**Maximum gap near the Fermi level and distance to the site's neighbours of tantalum-doped crystals**

The maximum gap near the Fermi level and distance to the site's neighbours listed here for 11 tantalum-doped crystals are calculated values (PBE+D3(BJ), VASP).

| crystal | crystal structure | defect | max. gap near the Fermi level (eV) | mean distance to neighbours (Å) |
|---|---|---|---|---|
| Mo2TeSeS2 | P3m1 | Ta-doped, −3% biaxial strain in the (0001) plane, cell of 24 atoms | 0.48 | 2.3897 |
| MoS2 | P6_3/mmc | Ta-doped, cell of 24 atoms | 0.56 | 2.4287 |
| WMo3S8 | Pmm2 | Ta-doped, cell of 24 atoms | 0.62 | 2.4290 |
| WMoSeS3 | P3m1 | Ta-doped, cell of 24 atoms | 0.64 | 2.4368 |
| WSeS | P3m1 | Ta-doped, cell of 36 atoms | 0.49 | 2.4467 |
| WMoTe2S2 | P-6m2 | Ta-doped, cell of 24 atoms | 0.40 | 2.4668 |
| TiSnS4 | P3m1 | Ta-doped, cell of 24 atoms | 0.39 | 2.4719 |
| ZrSn2S6 | P-3m1 | Ta-doped, cell of 36 atoms | 0.51 | 2.4868 |
| W2SeS3 | P3m1 | Ta-doped, cell of 24 atoms | 0.58 | 2.4918 |
| ZrSnSe3S | Cm | Ta-doped, cell of 36 atoms | 0.25 | 2.5599 |
| W2TeSe3 | P3m1 | Ta-doped, cell of 24 atoms | 0.60 | 2.5734 |

A plot of distance to the site's neighbours against maximum gap near the Fermi level for these crystals would show scatter rather than a trend. The distance to the site's neighbours ranges from 2.3897 Å for Ta-doped Mo2TeSeS2 to 2.5734 Å for Ta-doped W2TeSe3.